Calculated values of the distance to the site's neighbours and density of states near the Fermi level are reported here for 12 point defects in crystals that contain carbon. All calculations used TPSS as implemented in VASP.

\begin{tabular}{lrrrr}
\hline
crystal & crystal structure & defect & mean distance to neighbours (Å) & DOS within 0.4 eV of the Fermi level (states/eV per atom) \\
\hline
ScCrC2 & P6\_3/mmc & N-doped, cell of 32 atoms & 1.54 & 0.5 \\
Si6GeC5 & Pmm2 & 20\% B & 2.03 & 0.1 \\
Hf2Ti2CN & Pm & 25\% V & 2.08 & 0.5 \\
Ti4CN & I-4m2 & O-doped, cell of 30 atoms & 2.11 & 0.6 \\
Ta3WC2 & P3m1 & Nb-doped, cell of 24 atoms & 2.20 & 0.3 \\
Hf7TiC4N4 & Pmm2 & Zr-doped, cell of 32 atoms & 2.29 & 0.2 \\
Hf8C5 & R-3m & 12.5\% Zr & 2.30 & 0.4 \\
Ti4C3N & R-3m & Cl-doped, cell of 32 atoms & 2.38 & 0.3 \\
Si8Ge7C & Amm2 & 14.3\% As & 2.41 & 0.1 \\
TaNbC2 & P-6m2 & 25\% P, +1.5\% biaxial strain in the (0001) plane & 2.54 & 0.6 \\
Ta2Nb4CN2 & C2 & 25\% Pb & 2.56 & 0.5 \\
HfNb3Al2C2 & P3m1 & 12.5\% Ga & 3.03 & 0.3 \\
\hline
\end{tabular}

Among the crystals listed, HfNb3Al2C2 with 12.5% Ga has the largest distance to the site's neighbours (3.03 Å) and N-doped ScCrC2 the smallest (1.54 Å). For these crystals, distance to the site's neighbours and density of states near the Fermi level vary largely independently of one another. The 3 crystals that contain niobium have a mean distance to the site's neighbours of 2.71 Å, compared with 2.15 Å for the rest.